The table lists the net spin moment per atom and volume per atom of 8 crystals that contain iron, calculated with PBE in VASP.

```
crystal      structure  net moment per atom (μB)  volume per atom (Å³)
Cs6Ba3FeSb4   P6_3/mmc                      0.15                 44.83
ScTiFeCo3     P6_3/mmc                      0.63                 13.12
Nb9Fe2Ni2Si     I4/mcm                      0.16                 15.75
Fe3Pt             P2/m                      2.15                 13.07
Fe3Ni20B6        Fm-3m                      0.44                  9.82
Mn19Fe4C6         Imm2                      0.54                  9.70
ScTi4Fe5Sn5        R3m                      0.10                 18.77
LaIn6Fe2Ni        Pmmn                      0.43                 21.03
```

At the extremes of volume per atom stand Cs6Ba3FeSb4 with 44.83 Å³ and Mn19Fe4C6 with 9.70 Å³. Broadly, volume per atom and net spin moment per atom run opposite, so a larger volume per atom usually means a smaller net spin moment per atom. The trend fails for ScTiFeCo3 against Fe3Ni20B6. With the larger volume per atom (13.12 Å³ against 9.82 Å³), ScTiFeCo3 has the larger net spin moment per atom (0.63 μB against 0.44 μB). With volume per atom 13.12 Å³ for ScTiFeCo3 and 13.07 Å³ for Fe3Pt, the two are close, yet their net spin moments per atom differ clearly: 0.63 μB against 2.15 μB.

PBE usually gives volumes slightly larger than measured, and so densities slightly too low. Calculations of this kind leave open whether all these crystals can be made. Some are known only on paper.